**Table of mean nearest-neighbour distance and formation energy for crystals of space group P6_3/mmc**

The table below lists the mean nearest-neighbour distance and formation energy of 14 crystals of space group P6_3/mmc. All values were calculated with PBEsol in VASP.

```
crystal  mean nearest-neighbour distance (Å)  formation energy (eV/atom)
RbLiSe2                               2.8328                     -0.7193
AlInGe                                2.7470                      0.1651
Ti2Sn                                 2.7332                     -0.4064
ScTlS2                                2.7156                     -1.4011
MgZn3                                 2.7094                     -0.0536
Au2Pt                                 2.6763                      0.1474
Nb2SiS                                2.5154                     -0.6197
TaCo2                                 2.4709                     -0.2563
CoNi3                                 2.4429                      0.0200
AgSiB                                 2.2643                      0.3875
AlMo4C3                               2.1990                     -0.0660
TaRuN2                                2.1729                     -0.4185
AlInO2                                2.0133                     -2.2511
TlGeN2                                1.9083                      0.8908
```

The two ends of the mean nearest-neighbour distance column are RbLiSe2, whose value of 2.8328 Å is the largest, and TlGeN2, whose value of 1.9083 Å is the smallest. The values in the table do not show any clear tendency linking the formation energy with the mean nearest-neighbour distance.